### Point defects in crystals that contain carbon: density of states near the Fermi level and defect formation energy

For 21 point defects in crystals that contain carbon, the table gives the density of states near the Fermi level and defect formation energy as calculated with PBEsol using the unnamed plane-wave code.

| crystal | crystal structure | defect | DOS within 0.4 eV of the Fermi level (states/eV per atom) | defect formation energy (eV) |
|---|---|---|---|---|
| TiNbC | P3m1 | Nb vacancy, cell of 26 atoms | 0.8 | 4.8 |
| Cr2GaC | P6_3/mmc | C vacancy, cell of 31 atoms | 0.8 | 0.9 |
| V3Al2WC2 | P3m1 | V-on-Al antisite (next to 6 Al, 3 V and 3 W), cell of 32 atoms | 0.6 | 0.9 |
| Ti3VSi2C2 | P3m1 | C vacancy (next to 6 Ti), cell of 31 atoms | 0.5 | 2.7 |
| TiV3Al2C2 | P3m1 | Al-on-V antisite (site 1 of 3), cell of 32 atoms | 0.5 | 1.7 |
| V5Ga2C3 | R-3m | V vacancy (site 3 of 3), cell of 39 atoms | 0.5 | 3.2 |
| Ti3Mo3P4C2 | P-3m1 | Ti interstitial, cell of 49 atoms | 0.4 | 3.0 |
| Nb4CN2 | I-4m2 | N interstitial, cell of 36 atoms | 0.4 | -1.8 |
| Ti6CN5 | C2/m | C interstitial, cell of 25 atoms | 0.4 | 6.1 |
| Zr5Al2C3 | R-3m | Al-on-Zr antisite (site 2 of 3), cell of 30 atoms | 0.4 | 2.1 |
| Ta3Nb3C2N4 | Cm | N vacancy (site 3 of 4), cell of 35 atoms | 0.4 | 2.8 |
| Nb5C2N3 | P-6m2 | Nb vacancy (next to 6 C), cell of 39 atoms | 0.4 | 4.9 |
| Ti2CN | R-3m | H interstitial, cell of 29 atoms | 0.3 | 1.4 |
| NbW2CN2 | C2 | N interstitial, cell of 25 atoms | 0.3 | 4.3 |
| TaSi2C3 | P3m1 | Si vacancy (site 2 of 4), cell of 47 atoms | 0.2 | 6.4 |
| ZrHf4C5 | C2/m | Hf interstitial, cell of 31 atoms | 0.2 | 10.5 |
| Hf2CN | R-3m | N-on-C antisite, cell of 52 atoms | 0.2 | -1.7 |
| Si3Ge2SnC2 | P3m1 | C vacancy (next to 3 Si and 1 Sn), cell of 31 atoms | 0.2 | -0.1 |
| Si3C | Pm | O interstitial, cell of 25 atoms | 0.2 | -3.3 |
| Si4GeC | P3m1 | Si-on-Ge antisite, cell of 24 atoms | 0.1 | -0.2 |
| Si6GeC5 | Pmm2 | Ge-on-C antisite (site 1 of 3), cell of 48 atoms | 0.1 | 3.5 |

At 10.5 eV, the defect formation energy of the Hf interstitial in ZrHf4C5 is the highest in the table. That of the O interstitial in Si3C, at -3.3 eV, is the lowest. Across these crystals, the density of states near the Fermi level gives no clear guide to the defect formation energy. Each defect is neutral, and its energy is for atoms exchanged with the pure elements.